We calculated the volume per atom, formation energy and density of states near the Fermi level of 7 crystals that contain silver with LDA, using VASP. The results are shown in the table below. The mean atomic mass in the table comes from the formula of each crystal, not from the calculations.

| crystal | structure | mean atomic mass (u) | volume per atom (Å³) | formation energy (eV/atom) | DOS within 0.2 eV of the Fermi level (states/eV per atom) |
|---|---|---|---|---|---|
| SrZn2Ag2 | I4/mmm | 86.8 | 20.1 | -0.205 | 0.5 |
| Cu3Ag2PdSn2 | Pm | 93.8 | 15.1 | -0.088 | 0.3 |
| ZnAg | CsCl type | 86.6 | 14.6 | -0.065 | 0.2 |
| Ag3Ru7 | P-6m2 | 103.1 | 13.9 | 0.097 | 0.7 |
| NiAgRu2 | P4/mmm | 92.2 | 13.1 | 0.500 | 1.2 |
| NiAg | R-3m | 83.3 | 13.1 | 0.267 | 1.0 |
| Al4Ni2AgRh | P4/mmm | 54.5 | 12.8 | -0.593 | 0.4 |

As a rule, crystals with a higher formation energy also have a higher density of states near the Fermi level, though the rule does not hold in every case. ZnAg does not follow this pattern. Its formation energy of -0.065 eV/atom is higher than the -0.205 eV/atom of SrZn2Ag2, yet its density of states near the Fermi level, 0.2 states/eV per atom, is lower than that of SrZn2Ag2 (0.5 states/eV per atom). Taking the mean density of states near the Fermi level over the 3 crystals that contain nickel gives 0.9 states/eV per atom. For the remaining crystals, the mean is 0.4 states/eV per atom.